# Density of states near the Fermi level and substitution energy for a set of point defects in crystals that contain hafnium

Shown below are 10 point defects in crystals that contain hafnium with their density of states near the Fermi level and substitution energy. All values were calculated with PBE using CP2K.

<table>
<tr><th>crystal</th><th>crystal structure</th><th>defect</th><th>DOS within 0.4 eV of the Fermi level (states/eV per atom)</th><th>substitution energy (eV)</th></tr>
<tr><td>Hf3O</td><td>R-3c</td><td>Se-doped, cell of 32 atoms</td><td>0.52</td><td>5.4</td></tr>
<tr><td>Hf5C2N3</td><td>R-3m</td><td>Se-doped, cell of 30 atoms</td><td>0.24</td><td>3.9</td></tr>
<tr><td>HfTiN</td><td>Cmmm</td><td>B-doped, cell of 24 atoms</td><td>0.51</td><td>2.9</td></tr>
<tr><td>Hf5Sb4</td><td>P6_3/mcm</td><td>W-doped, cell of 36 atoms</td><td>0.61</td><td>2.5</td></tr>
<tr><td>ZrHfMo4</td><td>F-43m</td><td>V-doped, cell of 24 atoms</td><td>0.67</td><td>1.8</td></tr>
<tr><td>HfTiH4</td><td>R-3m</td><td>V-doped, cell of 24 atoms</td><td>0.44</td><td>1.2</td></tr>
<tr><td>HfTa2C3</td><td>P-3m1</td><td>Ti-doped, cell of 24 atoms</td><td>0.30</td><td>0.4</td></tr>
<tr><td>HfNbAl6</td><td>C2/m</td><td>Ge-doped, cell of 24 atoms</td><td>0.24</td><td>0.2</td></tr>
<tr><td>Hf2Cu</td><td>I4/mmm</td><td>Zr-doped, cell of 27 atoms</td><td>0.59</td><td>0.0</td></tr>
<tr><td>ScHf3</td><td>P6_3/mmc</td><td>Zr-doped, cell of 24 atoms</td><td>0.86</td><td>0.0</td></tr>
</table>

In this table, the density of states near the Fermi level and the substitution energy show no clear relation to each other. All defects considered are neutral. Their energies refer to atoms exchanged with the pure elements.